The table lists the change in volume per atom, density of states near the Fermi level and distance to the site's neighbours of 15 carbon-doped crystals, calculated with PBE in VASP.

```
crystal    crystal structure                     defect  change in volume (%)  DOS within 0.4 eV of the Fermi level (states/eV per atom)  mean distance to neighbours (Å)
CaN2                  I4/mmm  C-doped, cell of 24 atoms                 1.379                                                      0.455                           1.2143
GaInAsN                  R3m  C-doped, cell of 28 atoms                 0.054                                                      0.125                           1.9714
Zr2AlN              P6_3/mmc  C-doped, cell of 32 atoms                 0.596                                                      0.378                           2.2804
In3AsPN                 P3m1  C-doped, cell of 24 atoms                -0.308                                                      0.150                           2.3019
Zn3BN3                P4/mmm  C-doped, cell of 28 atoms                 0.388                                                      0.081                           2.1115
Li2F               CdI2 type  C-doped, cell of 27 atoms                 7.049                                                      0.191                           2.0078
Hf3TiN4                Pm-3m  C-doped, cell of 32 atoms                 0.454                                                      0.360                           2.2114
Zr2HfTiN4                R3m  C-doped, cell of 32 atoms                 0.422                                                      0.342                           2.2077
MoN                 P6_3/mmc  C-doped, cell of 32 atoms                 0.187                                                      0.424                           2.1662
Zr3HfN4                P-6m2  C-doped, cell of 32 atoms                 0.471                                                      0.270                           2.2849
VB2                   P6/mmm  C-doped, cell of 24 atoms                -0.462                                                      0.452                           1.6760
ZrHfN2                 P-6m2  C-doped, cell of 36 atoms                 0.422                                                      0.255                           2.2825
TaW2N3                 P-6m2  C-doped, cell of 24 atoms                 0.129                                                      0.422                           2.1811
Ga2PN                   P3m1  C-doped, cell of 36 atoms                -0.340                                                      0.102                           2.0456
OsB2                    Pmmn  C-doped, cell of 24 atoms                -0.375                                                      0.256                           1.8124
```

Of the crystals listed, C-doped CaN2 has the highest density of states near the Fermi level (0.455 states/eV per atom) and C-doped Zn3BN3 the lowest density of states near the Fermi level (0.081 states/eV per atom). The change in volume per atom varies without clear dependence on the density of states near the Fermi level in this table.